## Table of mean nearest-neighbour distance, Fermi velocity and density of states near the Fermi level for crystals that contain tungsten

We ran LDA calculations in SIESTA for 8 crystals that contain tungsten and report their mean nearest-neighbour distance, Fermi velocity and density of states near the Fermi level in the following table.

```
crystal  structure  mean nearest-neighbour distance (Å)  mean Fermi velocity (×10⁵ m/s)  DOS within 0.2 eV of the Fermi level (states/eV per atom)
CoWSi2      P4/mmm                                2.507                            4.50                                                        0.6
HfWC2         R-3m                                2.198                            6.31                                                        0.3
WMo2          Fmmm                                2.702                            7.54                                                        0.6
Ta2W         P-3m1                                2.759                            5.00                                                        0.9
VW            Cmmm                                2.603                            5.30                                                        0.9
Ru3W          Pmmm                                2.662                            4.27                                                        0.9
WSi           Cmmm                                2.529                            8.44                                                        0.6
TiWSi2       P-6m2                                2.564                            4.67                                                        0.4
```

In most cases, the crystal with the larger mean nearest-neighbour distance also has the higher density of states near the Fermi level. An example that does not fit is WMo2, whose mean nearest-neighbour distance (2.702 Å) is larger than that of VW (2.603 Å), although its density of states near the Fermi level (0.6 states/eV per atom) is lower than that of VW (0.9 states/eV per atom). At the top of the range in mean nearest-neighbour distance sits Ta2W with 2.759 Å, and at the bottom HfWC2 with 2.198 Å.